The table lists the volume per atom, lattice parameter b and net spin moment per atom of 8 crystals of space group Pmna that contain oxygen, all calculated with PBE+U in VASP.

```
crystal,volume per atom (Å³),b (Å),net moment per atom (μB)
FeAs2O6,17.6,4.999,0.444
NaCrGa4O8,10.8,5.968,0.214
NaMn2Ga3O8,11.2,6.115,0.000
Fe5AgO8,11.5,6.125,0.357
V5AgO8,11.9,6.221,0.714
NaMn5O8,11.5,6.239,1.429
Cr2Ga3AgO8,11.3,6.470,0.429
Cr5TlO8,12.0,6.551,1.214
```

Where the volume per atom was larger, the net spin moment per atom was usually larger too. One counterexample was FeAs2O6, whose volume per atom of 17.6 Å³ was larger than that of NaMn5O8, at 11.5 Å³. Its net spin moment per atom, 0.444 μB, was nevertheless smaller than the 1.429 μB found for NaMn5O8.